Results for crystals that contain vanadium: minimum optical phonon frequency and elastic constant C12

This table gathers calculated values of the minimum optical phonon frequency and elastic constant C12 for 10 crystals that contain vanadium. All of them come from PBEsol calculations run in VASP.

```
crystal	structure	min. optical phonon at Γ (cm⁻¹)	C12 (GPa)
VRuSi	half-Heusler	211.17	179.3
VWSi	half-Heusler	216.66	162.6
V3Sn	Pm-3n	93.05	156.9
V3Ir	Pm-3n	136.27	148.1
NbVC	P3m1	182.81	145.7
VMoC	R3m	209.88	138.5
YV2InO8	I-4	132.67	137.6
VIr	P4/mmm	178.01	127.4
VMoC	P3m1	230.11	120.5
VSi2	P6_222	156.50	62.2
```

Sorting the table by minimum optical phonon frequency does not bring the elastic constant C12 into any recognisable order. The highest elastic constant C12 in this set belongs to VRuSi (179.3 GPa), and the lowest elastic constant C12 belongs to VSi2 (62.2 GPa).